# Films that contain silicon and their calculated mean nearest-neighbour distance and density of states near the Fermi level

For 13 films that contain silicon, we calculated the mean nearest-neighbour distance and density of states near the Fermi level with PBEsol, using the unnamed code. The results are collected in the table below.

```
crystal          crystal structure                     film  mean nearest-neighbour distance (Å)  DOS within 0.2 eV of the Fermi level (states/eV per atom)
ThOs2Si2(100)               I4/mmm                    6.3 Å                               2.5177                                                      0.910
Si4C(010)                     C2/m                    7.0 Å                               1.9814                                                      0.160
Ni4PtSi5(001)                    –  14 Å, Pt at the surface                               2.2763                                                      0.333
Ti2NbSi3(100)                    –  11 Å, Nb at the surface                               2.6135                                                      0.602
TiTaSi2Ge2(100)                 C2                    6.4 Å                               2.5636                                                      0.544
CoNi2PtSi4(010)                  –  12 Å, Co at the surface                               2.2588                                                      0.438
Ti2VSi2Ge(010)                   –    9 Å, V at the surface                               2.5338                                                      0.779
VGa2ReSi2(100)                   –   8 Å, Ga at the surface                               2.5473                                                      0.760
Ni3PtSi4(001)                    –  11 Å, Pt at the surface                               2.2775                                                      0.323
Co3Ru2Si5(110)              P4/mmm                    8.1 Å                               2.3422                                                      0.510
Ni3IrSi4(001)                    –   9 Å, Ir at the surface                               2.3325                                                      0.428
W2SiGe(11-20)                P-6m2                    9.4 Å                               2.4968                                                      0.549
Ti2SiGe(010)                     –   7 Å, Ge at the surface                               2.6133                                                      0.742
```

A higher density of states near the Fermi level is mostly accompanied by a larger mean nearest-neighbour distance in this set, though not in every case. ThOs2Si2(100) runs against this trend. Its density of states near the Fermi level is higher than that of Ti2NbSi3(100) (0.910 states/eV per atom against 0.602 states/eV per atom), yet its mean nearest-neighbour distance is smaller (2.5177 Å against 2.6135 Å). A further exception is found for CoNi2PtSi4(010) and Ni3PtSi4(001): CoNi2PtSi4(010) has the higher density of states near the Fermi level (0.438 states/eV per atom against 0.323 states/eV per atom), yet its mean nearest-neighbour distance of 2.2588 Å is smaller than the value of 2.2775 Å for Ni3PtSi4(001). The density of states near the Fermi level ranges from 0.160 states/eV per atom for Si4C(010) to 0.910 states/eV per atom for ThOs2Si2(100).